# Single layers with their calculated electron affinity, effective electron mass, band gap and mean nearest-neighbour distance

For each of 7 single layers, the table shows the electron affinity, effective electron mass, band gap and mean nearest-neighbour distance. These figures were computed with r2SCAN, using GPAW.

| crystal | electron affinity (eV) | electron mass (mₑ) | band gap (eV) | mean nearest-neighbour distance (Å) |
|---|---|---|---|---|
| Mo2TeSe3 | 4.0 | 0.564 | 1.40 | 2.5591 |
| Mo2TeSe2S | 4.0 | 0.488 | 1.44 | 2.5041 |
| HfSn3S8 | 5.8 | 0.344 | 1.19 | 2.5611 |
| W2SeS3 | 3.9 | 0.312 | 1.85 | 2.4267 |
| Ga3P2N | 3.6 | 0.144 | 1.54 | 2.0013 |
| BaSb2Te4 | 4.6 | 0.131 | 1.01 | 3.1447 |
| Ga3As2N | 4.3 | 0.103 | 0.65 | 2.0282 |

As a rule here, the electron affinity is smaller in crystals whose band gap is larger. HfSn3S8 and Ga3As2N go against this. Although HfSn3S8 has the larger band gap of the two (1.19 eV and 0.65 eV), its electron affinity of 5.8 eV is larger than the 4.3 eV of Ga3As2N. Among these crystals, HfSn3S8 has the largest electron affinity (5.8 eV) and Ga3P2N the smallest electron affinity (3.6 eV).